# Calculated elastic constant C33, elastic constant C12 and formation energy of crystals of three elements

We calculated the elastic constant C33, elastic constant C12 and formation energy of 14 crystals of three elements with MACE-MPA-0 in MACE 0.3.16. The results are collected in the table below.

| crystal | structure | C33 (GPa) | C12 (GPa) | formation energy (eV/atom) |
|---|---|---|---|---|
| NiAgIr6 | P-6m2 | 432 | 220 | 0.281 |
| CoNiPt | P3m1 | 346 | 163 | 0.004 |
| Fe3Ni3Sn2 | P-6m2 | 256 | 109 | -0.025 |
| CoMoGe | P-62m | 282 | 170 | -0.143 |
| Ti2ZnPd | P4/mmm | 159 | 133 | -0.340 |
| VCo4Si10 | I4/mmm | 214 | 88 | -0.386 |
| Al5SbAs4 | I-4m2 | 103 | 36 | -0.406 |
| MgGeN2 | I-42d | 173 | 106 | -0.616 |
| V2InN | P6_3/mmc | 266 | 52 | -0.621 |
| Ti2VC3 | I4/mmm | 609 | 221 | -0.747 |
| Ti4TaC5 | I4/mmm | 635 | 189 | -0.862 |
| Zr3CrN4 | R-3m | 336 | 156 | -1.375 |
| SrPdO2 | P4/mmm | 101 | 119 | -1.716 |
| Zr3Ti4N7 | R3m | 426 | 155 | -1.718 |

Ti2VC3 has the highest elastic constant C12, 221 GPa. Al5SbAs4 has the lowest, 36 GPa. Crystals with a higher elastic constant C33 mostly have a higher elastic constant C12 as well. This is a tendency, not a strict rule. The tendency does not hold for V2InN and Ti2ZnPd. For V2InN, the elastic constant C33 is 266 GPa and the elastic constant C12 is 52 GPa. For Ti2ZnPd, they are 159 GPa and 133 GPa. So V2InN has the higher elastic constant C33 but the lower elastic constant C12.